Calculated elastic constant C33 and bulk modulus of crystals of space group R32

Here we look at 11 crystals of space group R32. For each of them the table gives the elastic constant C33 and bulk modulus, calculated with PBEsol in the unnamed plane-wave code.

| crystal | C33 (GPa) | bulk modulus (GPa) |
|---|---|---|
| VMo2N3 | 851 | 374.52 |
| Al2Ru3Mo3 | 354 | 244.74 |
| Ti3W5 | 275 | 231.74 |
| Ni5Sn | 340 | 202.00 |
| InPd5 | 285 | 182.66 |
| ZnSnO3 | 248 | 170.57 |
| YScO3 | 203 | 164.01 |
| YInO3 | 194 | 156.37 |
| Pd3Se2 | 163 | 108.31 |
| GaInSe3 | 101 | 68.39 |
| In5Sn | 59 | 45.31 |

Among the crystals in the table, VMo2N3 has the highest bulk modulus (374.52 GPa), and In5Sn has the lowest bulk modulus (45.31 GPa). Crystals with a higher bulk modulus tend to have a higher elastic constant C33 as well. We should not read too much into this tendency. For Ti3W5 the bulk modulus is 231.74 GPa and for Ni5Sn it is 202.00 GPa, so Ti3W5 has the higher bulk modulus. Its elastic constant C33, however, is lower, at 275 GPa against 340 GPa. Among the crystals, 4 contain indium. Their mean bulk modulus is 113.18 GPa, against 213.70 GPa for the other crystals.